Films that contain sulfur: mean nearest-neighbour distance and surface energy

The table below lists the mean nearest-neighbour distance and surface energy of 8 films that contain sulfur, calculated at the PET-OMAD-S level with UPET 0.3.1.

```
crystal           crystal structure    film  mean nearest-neighbour distance (Å)  surface energy (J/m²)
MgS2(11-20)                    R-3m   4.0 Å                                 2.20                   0.54
Mg2Zn3S5(11-20)                 R3m   7.7 Å                                 2.30                   0.50
Mg2SeS(11-20)                  P3m1  12.5 Å                                 2.44                   0.49
Zn5Se3S2(100)                 I-4m2   4.0 Å                                 2.30                   0.36
Zn2CdHgS4(11-20)               P3m1   5.9 Å                                 2.32                   0.34
Rb2S3(100)                   Cmc2_1   7.4 Å                                 2.55                   0.21
Pb2SeS(110)                    P4mm  12.3 Å                                 2.80                   0.20
CdHg2Se2S(100)               Cmc2_1  12.8 Å                                 2.55                   0.16
```

There is a general tendency for the surface energy to be lower where the mean nearest-neighbour distance is larger. This does not hold for every pair. Mg2SeS(11-20) has the larger mean nearest-neighbour distance (2.44 Å against 2.30 Å for Zn5Se3S2(100)), yet its surface energy is higher: 0.49 J/m² against 0.36 J/m². A similar mean nearest-neighbour distance does not guarantee a similar surface energy. Mg2Zn3S5(11-20) (2.30 Å) and Zn2CdHgS4(11-20) (2.32 Å) have surface energies of 0.50 J/m² and 0.34 J/m² respectively.